**Calculated mean nearest-neighbour distance and density of crystals that contain chromium**

Using VASP at the r2SCAN-L level, we obtained the mean nearest-neighbour distance and density of 15 crystals that contain chromium, as listed below. From the formula alone, the mean atomic mass is fixed, so it is not a computed result.

| crystal | structure | mean nearest-neighbour distance (Å) | density (g/cm³) | mean atomic mass (u) |
|---|---|---|---|---|
| MgCrN2 | P6_3/mmc | 2.029 | 5.051 | 26.1 |
| Mg2CrMoN4 | P-6m2 | 2.084 | 5.719 | 31.6 |
| Mg2CrMoN4 | P-3m1 | 2.084 | 5.718 | 31.6 |
| Cr2B | I4/mcm | 2.163 | 6.882 | 38.3 |
| Cr8B3C | P422 | 2.145 | 6.976 | 38.4 |
| Cr4BC | I422 | 2.151 | 7.070 | 38.5 |
| Cr8BC3 | P422 | 2.124 | 7.131 | 38.6 |
| Cr2C | I4/mcm | 2.124 | 7.195 | 38.7 |
| CrP | NiAs type | 2.324 | 5.588 | 41.5 |
| Cr3Si | Pm-3n | 2.305 | 6.809 | 46.0 |
| CrMoP2 | P-6m2 | 2.379 | 6.448 | 52.5 |
| CrMoP2 | P-3m1 | 2.368 | 6.450 | 52.5 |
| CrCo2Ge | Heusler | 2.472 | 8.655 | 60.6 |
| Cr3Rh | Pm-3n | 2.367 | 8.842 | 64.7 |
| TaCrN | P4/nmm | 2.115 | 12.303 | 82.3 |

Across the table, mean atomic mass and mean nearest-neighbour distance broadly rise together. For TaCrN and CrP, the trend does not hold: the mean atomic mass is 82.3 u for TaCrN and 41.5 u for CrP, whereas the mean nearest-neighbour distance is 2.115 Å and 2.324 Å, respectively, so the mean nearest-neighbour distance of TaCrN is smaller.